We ran r2SCAN calculations in VASP for 9 point defects in crystals that contain aluminium, and the table gives their maximum gap near the Fermi level, outward shift of the neighbours and maximum shift of a host atom.

\begin{tabular}{lrrrrr}
\hline
crystal & crystal structure & defect & max. gap near the Fermi level (eV) & mean outward shift of neighbours (Å) & max. shift of a host atom (Å) \\
\hline
Al4AsP3 & Pm & Al-on-P antisite (site 1 of 3), cell of 32 atoms & 0.844 & 0.171 & 0.2 \\
AlGa2InAs4 & Pm & In-on-Ga antisite (site 1 of 2), cell of 32 atoms & 0.721 & 0.133 & 0.1 \\
Al3GaO6 & R3 & Ga vacancy, cell of 39 atoms & 4.812 & 0.130 & 0.3 \\
GaAlN2 & Cm & Ga-on-Al antisite (site 2 of 3), cell of 36 atoms & 3.398 & 0.052 & 0.1 \\
AlCl3 & – & Al vacancy, sheet, cell of 31 atoms & 3.003 & -0.003 & 0.7 \\
AlGaAsP & P3m1 & P-on-As antisite, cell of 36 atoms & 1.548 & -0.059 & 0.1 \\
AlP & Pa-3 & P vacancy, cell of 31 atoms & 0.817 & -0.098 & 0.5 \\
AlInAsP & P3m1 & Al-on-In antisite (site 3 of 3), cell of 36 atoms & 1.459 & -0.147 & 0.2 \\
Sc3AlN4 & P-43m & Al-on-Sc antisite, cell of 32 atoms & 2.910 & -0.152 & 0.2 \\
\hline
\end{tabular}

For the outward shift of the neighbours, the two ends of the table are the Al-on-Sc antisite in Sc3AlN4 at −0.152 Å and the Al-on-P antisite in Al4AsP3 at 0.171 Å. We see no clear relation between the maximum shift of a host atom and the outward shift of the neighbours here.